We run r2SCAN calculations in the unnamed plane-wave code on 8 crystals that contain antimony and collect their density and formation energy in the table below.

| crystal | structure | density (g/cm³) | formation energy (eV/atom) |
|---|---|---|---|
| AlGa5SbAs5 | P3m1 | 5.08 | -0.4128 |
| Ga7InSb8 | F-43m | 5.53 | -0.2120 |
| Lu3Sb2S | P-3m1 | 8.87 | -1.4701 |
| GaIn4Sb3As2 | I-4m2 | 5.57 | -0.2639 |
| K5BaSrSb3 | I-4m2 | 3.02 | -0.7815 |
| In3SbP2 | I-4m2 | 5.09 | -0.2706 |
| In3SbAs2 | Pm | 5.56 | -0.3225 |
| Ag10SbPS8 | Cm | 5.94 | -0.1783 |

The formation energy runs from -1.4701 eV/atom for Lu3Sb2S up to -0.1783 eV/atom for Ag10SbPS8. Knowing the density of a crystal here tells us little about its formation energy.